# Calculated lattice parameter a and density for crystals of the CsCl type

The following table contains calculated values: the lattice parameter a and density of 7 crystals of the CsCl type, obtained with revPBE+D4 in the unnamed plane-wave code. Of the quantities listed, only the mean atomic mass is obtained from the formula rather than from the calculations.

```
crystal   a (Å)  density (g/cm³)  mean atomic mass (u)
LiO      2.4843             2.48                  11.5
CsI      4.6724             4.23                 129.9
AlNi     2.8523             6.13                  42.8
TlBr     4.1394             6.66                 142.1
TiCo     2.9667             6.79                  53.4
PbTe     4.0182             8.57                 167.4
OsSi     2.9621            13.95                 109.2
```

CsI shows the largest lattice parameter a in the table (4.6724 Å), while the smallest belongs to LiO (2.4843 Å). On the whole, the crystals with the higher mean atomic mass are also those with the larger lattice parameter a. Compare PbTe with CsI. The mean atomic mass is higher for PbTe (167.4 u, against 129.9 u), while the lattice parameter a of PbTe is smaller (4.0182 Å, against 4.6724 Å).